The table below lists the volume per atom and density of 15 crystals of four elements, as calculated with CHGNet 0.3.0 in the chgnet package. Unlike the other columns, the mean atomic mass is not calculated but taken from the formula.

| crystal | mean atomic mass (u) | volume per atom (Å³) | density (g/cm³) |
|---|---|---|---|
| NaLiB2C2 (P-6m2) | 12.60 | 8.70 | 2.40 |
| Sc2FeRuO6 (R3) | 34.28 | 11.39 | 5.00 |
| Ti2FeRuO6 (R3) | 34.86 | 10.76 | 5.38 |
| Y2MnFeO6 (P4/mmm) | 38.46 | 11.61 | 5.50 |
| CaFeBrO2 (C2/m) | 41.56 | 17.93 | 3.85 |
| Zr2HfTiO8 (P1) | 44.73 | 11.74 | 6.32 |
| La2ScFeO6 (R-3) | 47.46 | 12.98 | 6.07 |
| SrTi2PbO6 (P4/mmm) | 48.65 | 12.41 | 6.51 |
| Hf2TiGeO8 (P-42m) | 50.46 | 10.53 | 7.96 |
| LaRu2SbO6 (R32) | 55.88 | 12.38 | 7.50 |
| Na3Y3Se5S (Cm) | 63.55 | 25.64 | 4.12 |
| La2LuYO6 (P3m1) | 63.77 | 14.92 | 7.10 |
| MgZrOs2C4 (P4mm) | 68.00 | 12.22 | 9.24 |
| GaInCu2Se4 (I-4) | 78.44 | 23.96 | 5.44 |
| AgBiTeSe (R3m) | 130.86 | 32.32 | 6.72 |

Of the crystals listed, AgBiTeSe has the largest volume per atom, 32.32 Å³, and NaLiB2C2 the smallest, 8.70 Å³. On the whole, the crystals with the larger volume per atom are also those with the higher mean atomic mass. An exception is CaFeBrO2. Its volume per atom of 17.93 Å³ exceeds the 12.22 Å³ of MgZrOs2C4, but its mean atomic mass, 41.56 u, is lower than that of MgZrOs2C4, 68.00 u. The 3 crystals that contain selenium have a mean volume per atom of 27.31 Å³, while the others have one of 12.30 Å³.